## Point defects in crystals that contain tellurium: change in volume per atom and distance to the site's neighbours

I ran optB86b-vdW calculations in VASP for 6 point defects in crystals that contain tellurium. The table gives their change in volume per atom and distance to the site's neighbours.

```
crystal	crystal structure	defect	change in volume (%)	mean distance to neighbours (Å)
Hf2TeSe2S	P3m1	Br-doped, +1.2% biaxial strain in the (0001) plane, cell of 24 atoms	0.90	2.813
SnSb2Te4	R-3m	Bi-doped, cell of 28 atoms	0.43	3.170
WTeSe	P-6m2	Mo-doped, cell of 24 atoms	-0.02	2.711
NbAu3Te4	P-43m	Bi-doped, cell of 32 atoms	-0.19	2.811
NbTe2	CdI2 type	25% Bi	-0.26	3.000
Bi2TeSe2	R-3m	25% As	-2.25	2.842
```

The distance to the site's neighbours ranges from 2.711 Å for Mo-doped WTeSe to 3.170 Å for Bi-doped SnSb2Te4. Knowing the distance to the site's neighbours of a crystal here tells you little about its change in volume per atom. Averaged over the 3 crystals that contain selenium, the distance to the site's neighbours is 2.789 Å. For the rest it is 2.994 Å.